UPET calculations with PET-OMat-S supplied the formation energy, lattice parameter a and density of the 8 crystals of the Cu3Au type that contain gallium tabulated below.

```
crystal  formation energy (eV/atom)  a (Å)  density (g/cm³)
Ga3Pb                         0.104   4.51            7.547
LaGa3                        -0.482   4.48            6.436
LiGa3                        -0.176   4.08            5.303
TiGa3                        -0.318   4.00            6.666
Ga3Rh                        -0.157   3.95            8.398
GaPt3                        -0.437   3.94           17.785
GaFe3                        -0.122   3.66            8.069
GaNi3                        -0.284   3.57            8.936
```

- The lattice parameter a ranges from 3.57 Å for GaNi3 to 4.51 Å for Ga3Pb.
- In most cases, a crystal whose density is higher has a smaller lattice parameter a.
- Ga3Pb runs against this tendency: its density of 7.547 g/cm³ is higher than that of LiGa3 (5.303 g/cm³), yet its lattice parameter a, 4.51 Å, is larger than the 4.08 Å of LiGa3.